I used UPET with PET-OMat-S to calculate the longitudinal speed of sound and Young's modulus of the 16 crystals of three elements in this table.

```
crystal          structure  longitudinal speed of sound (km/s)  Young's modulus (GPa)
Li6ScPb               R-3m                               3.325                  22.32
Li6CoSn2             P-62m                               3.987                  44.82
KCdF3     cubic perovskite                               4.640                  55.97
Cd3SeS2              P-3m1                               4.240                  83.47
In3Ni2Pd              Cmmm                               4.354                 113.77
Si11GeC2               R3m                               7.902                 143.90
NbGaPt        half-Heusler                               4.688                 153.97
ThNi2Si2            I4/mmm                               5.380                 187.35
MoSn3O8               Immm                               6.573                 187.70
PdRu3Ge4                Pm                               5.281                 194.90
TiTaAl6               C2/m                               6.710                 202.78
NbCrN2                Imma                               7.301                 244.13
GaBN2                 P3m1                               8.687                 303.48
MnCoB2                Amm2                               7.731                 331.58
Hf3VN4               Pm-3m                               6.134                 365.74
TiNb3N4               Imm2                               8.799                 494.60
```

The Young's modulus ranges from 22.32 GPa for Li6ScPb to 494.60 GPa for TiNb3N4. Sorting by longitudinal speed of sound roughly sorts by Young's modulus too, since higher longitudinal speeds of sound tend to come with higher Young's moduli. An exception is Si11GeC2: its longitudinal speed of sound is higher than that of Hf3VN4 (7.902 km/s against 6.134 km/s), yet its Young's modulus is lower (143.90 GPa against 365.74 GPa). Mean Young's modulus: 351.99 GPa for the 4 crystals that contain nitrogen, 143.54 GPa for the others.